The formation energy and mean nearest-neighbour distance of crystals that contain germanium

Calculations with r2SCAN, run in GPAW, supply the formation energy and mean nearest-neighbour distance of the 17 crystals that contain germanium in the table. The formula alone determines the mean atomic mass, so this column is not a calculated result.

| crystal | formation energy (eV/atom) | mean atomic mass (u) | mean nearest-neighbour distance (Å) |
|---|---|---|---|
| GePb6C5 (P31m) | 1.220 | 115 | 2.33 |
| Si5Ge2C5 (Cm) | 0.577 | 29 | 1.84 |
| Si8GeSnC6 (Pm) | 0.197 | 31 | 1.96 |
| Cu2Ge (antifluorite) | 0.150 | 67 | 2.44 |
| Si3Ge11Sn2 (Pm) | 0.066 | 70 | 2.45 |
| SiGe4Sn (P3m1) | 0.061 | 73 | 2.46 |
| SiGe6Sn (P3m1) | 0.053 | 73 | 2.46 |
| Si5Ge3 (P3m1) | 0.032 | 45 | 2.38 |
| Ge3Te2S (I4/mmm) | 0.003 | 84 | 2.78 |
| LiBe2Ge2 (P4/nmm) | 0.001 | 34 | 2.39 |
| Ge2Sb2Te5 (Cm) | −0.041 | 114 | 2.81 |
| Zn2GeSnP4 (I-4) | −0.286 | 56 | 2.37 |
| Ga2CdGeAs4 (I-42m) | −0.297 | 78 | 2.47 |
| Ni2PdPtGe4 (Pm) | −0.360 | 89 | 2.42 |
| Ti3Co3Si2Ge (P-62m) | −0.667 | 50 | 2.41 |
| TiGeO3 (Amm2) | −2.322 | 34 | 1.84 |
| TiSi2GeO8 (Imm2) | −2.615 | 25 | 1.79 |

Across the table, the mean atomic mass and the formation energy appear unrelated. TiSi2GeO8 has the lowest formation energy of the set and GePb6C5 the highest, with −2.615 eV/atom and 1.220 eV/atom.